# The elastic constant C11, elastic constant C12 and maximum zone-centre phonon frequency without LO shift of crystals that contain oxygen

We collect here the elastic constant C11, elastic constant C12 and maximum zone-centre phonon frequency without LO shift of 9 crystals that contain oxygen. PET-OMat-S calculations in UPET provide every value.

\begin{tabular}{lrrrr}
\hline
crystal & structure & C11 (GPa) & C12 (GPa) & max. phonon at Γ, no LO shift (cm⁻¹) \\
\hline
BaSrZr2O6 & Fm-3m & 296.14 & 76.8 & 797.2 \\
Ag4WO4 & I4/mmm & 140.95 & 104.5 & 749.9 \\
Ti2MnSnO6 & R3 & 239.05 & 104.3 & 757.3 \\
VAl3O6 & R3 & 396.32 & 165.3 & 693.6 \\
MnGa2GeO6 & P-6m2 & 203.58 & 222.7 & 658.4 \\
ZrO & rock salt & 420.19 & 82.0 & 384.8 \\
Ru2SnPbO6 & P4/mmm & 222.64 & 129.4 & 629.5 \\
Sr2ZrCrO6 & P4/mmm & 264.35 & 109.6 & 758.6 \\
Sr2ZnOsO6 & P4/mmm & 159.07 & 70.3 & 685.5 \\
\hline
\end{tabular}

Knowing the maximum zone-centre phonon frequency without LO shift of a crystal here tells little about its elastic constant C12.